### Crystals with the half-Heusler structure: elastic constant C44, lattice parameter a and transverse speed of sound

Below are the elastic constant C44, lattice parameter a and transverse speed of sound of 16 crystals with the half-Heusler structure. The values are results of PET-OMat-S calculations carried out with UPET.

```
crystal  C44 (GPa)   a (Å)  transverse speed of sound (km/s)
VFeSi           69  5.4617                              3.55
TaFeSb          65  5.9531                              2.67
TmNiAs          58  6.0337                              2.64
GdNiSb          46  6.4051                              2.53
HfCoBi          57  6.1967                              2.35
MgCuSn          31  6.2338                              2.30
ZrGaAu          59  6.3036                              2.25
NiSiGe          28  5.5841                              2.22
ScAuSn          53  6.5106                              2.14
PtIrGe          48  5.8219                              2.12
TaInPt          62  6.2647                              2.05
FeNiSb          30  5.8681                              1.89
VFeBi           11  5.9372                              1.60
VOsSb           20  6.0859                              1.53
AlGaAu          22  6.1126                              1.27
AlCuIr           5  5.6874                              0.56
```

There is a tendency for the transverse speed of sound to be higher in crystals whose elastic constant C44 is higher. This does not hold for TaInPt and GdNiSb: TaInPt has the higher elastic constant C44 of the two, 62 GPa compared with 46 GPa, while its transverse speed of sound of 2.05 km/s is lower than the 2.53 km/s of GdNiSb. Of all crystals in the table, VFeSi has the highest elastic constant C44, at 69 GPa. AlCuIr has the lowest, at 5 GPa.